For 13 crystals that contain bismuth, the mean nearest-neighbour distance, formation energy and density were calculated with vdW-DF-C09 using SIESTA 5.4.2 and are given below. No calculation is involved in the mean atomic mass, which is given by the formula of each crystal.

| crystal | structure | mean nearest-neighbour distance (Å) | mean atomic mass (u) | formation energy (eV/atom) | density (g/cm³) |
|---|---|---|---|---|---|
| PbBiSbTe4 | I-4m2 | 3.1160 | 150 | -0.0756 | 7.03 |
| BiSbTe3 | C2/m | 3.0737 | 143 | -0.1839 | 7.10 |
| Bi2Sb2Se3 | R-3m | 2.9341 | 128 | -0.3004 | 7.24 |
| Bi4Se5S | Pm | 2.8890 | 126 | -0.4452 | 7.38 |
| In3Au8Bi | P-6m2 | 2.8173 | 177 | -0.0222 | 14.97 |
| GeBiSbSe4 | R3m | 2.8146 | 103 | -0.1041 | 6.73 |
| NiPdBi2 | P-3m1 | 2.7318 | 146 | -0.0571 | 11.52 |
| In3Ni8Bi | P-6m2 | 2.5148 | 85 | 0.0711 | 10.08 |
| FeMoBiP | Pm | 2.4324 | 98 | 0.0582 | 9.77 |
| Ba2TaBiO6 | P2_1/c | 2.1945 | 76 | -2.7183 | 8.07 |
| Sr2TaBiO6 | P2_1/c | 2.1446 | 66 | -2.7144 | 7.39 |
| MnFeBi2O6 | R-3 | 2.0279 | 62 | -1.5222 | 8.95 |
| AlBiO3 | R3c | 2.0088 | 57 | -2.3457 | 8.58 |

Crystals with a higher mean atomic mass tend to have a larger mean nearest-neighbour distance as well. The tendency is not followed by In3Au8Bi and BiSbTe3. Although the mean atomic mass of In3Au8Bi is higher (177 u against 143 u), its mean nearest-neighbour distance is smaller than that of BiSbTe3 (2.8173 Å against 3.0737 Å).

A further exception is formed by NiPdBi2 and Bi4Se5S: NiPdBi2 has the higher mean atomic mass of the two (146 u against 126 u), yet its mean nearest-neighbour distance is smaller than that of Bi4Se5S (2.7318 Å against 2.8890 Å). The largest mean nearest-neighbour distance in the table is found for PbBiSbTe4 (3.1160 Å), the smallest for AlBiO3 (2.0088 Å).